Results for films with (11-20) faces that contain selenium: band gap and surface energy

Below are 17 films with (11-20) faces that contain selenium with their band gap and surface energy. All values were calculated with r2SCAN in GPAW.

| crystal | crystal structure | film | band gap (eV) | surface energy (J/m²) |
|---|---|---|---|---|
| NaInSe2(11-20) | R-3m | 9.9 Å | 1.448 | 0.470 |
| MgCdSeS(11-20) | P3m1 | 6.2 Å | 2.762 | 0.478 |
| PdSe(11-20) | NiAs type | 3.8 Å | 0.000 | 0.453 |
| Sn2TeSe(11-20) | R-3m | 6.5 Å | 0.000 | 0.464 |
| Sn3TeSe2(11-20) | P-3m1 | 8.7 Å | 0.922 | 0.183 |
| MgPbSe2(11-20) | R-3m | 8.1 Å | 2.121 | 0.371 |
| HfSe(11-20) | WC type | 8.7 Å | 0.000 | 1.581 |
| MgZnSeS(11-20) | R3m | 8.0 Å | 3.114 | 0.544 |
| NiTeSe(11-20) | P3m1 | 5.6 Å | 0.000 | 0.653 |
| Zn3SeS2(11-20) | P3m1 | 3.9 Å | 3.208 | 0.386 |
| InAgSe2(11-20) | R-3m | 7.9 Å | 2.606 | 0.367 |
| Tl3AsSe3(11-20) | R3m | 4.9 Å | 2.052 | 0.228 |
| In2TeSe(11-20) | R-3m | 8.5 Å | 0.000 | 0.268 |
| MgZn2Se3(11-20) | P3m1 | 8.1 Å | 2.705 | 0.437 |
| CdHgSeS(11-20) | R3m | 4.3 Å | 1.891 | 0.256 |
| PdTeSe(11-20) | P3m1 | 9.8 Å | 0.000 | 0.589 |
| MgBeSe2(11-20) | P3m1 | 5.8 Å | 3.285 | 0.386 |

Split the table into the 5 crystals that contain tellurium and the rest, and the mean band gap is 0.184 eV in the first group and 2.099 eV in the second. As far as this table goes, knowing the band gap of a crystal tells you little about its surface energy.